Table of ionisation energy, band gap and electron affinity for films that contain oxygen

Calculations with PBEsol in VASP yield the ionisation energy, band gap and electron affinity for 14 films that contain oxygen. These values make up the table.

| crystal | crystal structure | film | ionisation energy (eV) | band gap (eV) | electron affinity (eV) |
|---|---|---|---|---|---|
| SrCaO2(11-20) | P-6m2 | 5.1 Å | 2.462 | 0.90 | 1.562 |
| Ca4P2O(100) | I4/mmm | 8.9 Å | 2.941 | 0.87 | 2.069 |
| Ba2LaNbO6(010) | C2/m | 12.1 Å | 5.002 | 2.61 | 2.390 |
| CaHfO2F2(11-20) | R3m | 5.5 Å | 7.212 | 4.59 | 2.621 |
| Mg4CdO5(010) | Immm | 6.5 Å | 5.052 | 2.22 | 2.829 |
| Li3Al2GaO6(010) | C2/m | 4.3 Å | 5.459 | 2.41 | 3.047 |
| YCrO3(001) | Pnma | 5.2 Å | 3.996 | 0.51 | 3.485 |
| Ca2Ti2MnO8(110) | C2/m | 5.2 Å | 5.369 | 1.62 | 3.744 |
| ZrGeO4(100) | I-4m2 | 7.6 Å | 6.671 | 2.79 | 3.881 |
| MgZn2O3(11-20) | P3m1 | 6.5 Å | 5.734 | 1.82 | 3.915 |
| LiInO2(11-20) | R-3m | 6.4 Å | 5.596 | 1.55 | 4.047 |
| InCuO2(11-20) | R-3m | 5.0 Å | 4.682 | 0.39 | 4.295 |
| TiO2(001) | P2_1/c | 12.3 Å | 7.619 | 2.62 | 5.004 |
| GeSnO4(010) | – | 7 Å, O at the surface | 7.460 | 1.06 | 6.398 |

- The ionisation energy and the band gap mostly rise together in this table.
- Compare GeSnO4(010) with Ba2LaNbO6(010). The ionisation energy is 7.460 eV for GeSnO4(010) and 5.002 eV for Ba2LaNbO6(010). The band gap, however, is 1.06 eV for GeSnO4(010) and 2.61 eV for Ba2LaNbO6(010), so it is smaller for GeSnO4(010).
- A further exception appears when LiInO2(11-20) is compared with Mg4CdO5(010). Here LiInO2(11-20) shows the higher ionisation energy (5.596 eV against 5.052 eV). Yet its band gap of 1.55 eV is smaller than the 2.22 eV found for Mg4CdO5(010).
- The ionisation energy ranges from 2.462 eV for SrCaO2(11-20) to 7.619 eV for TiO2(001).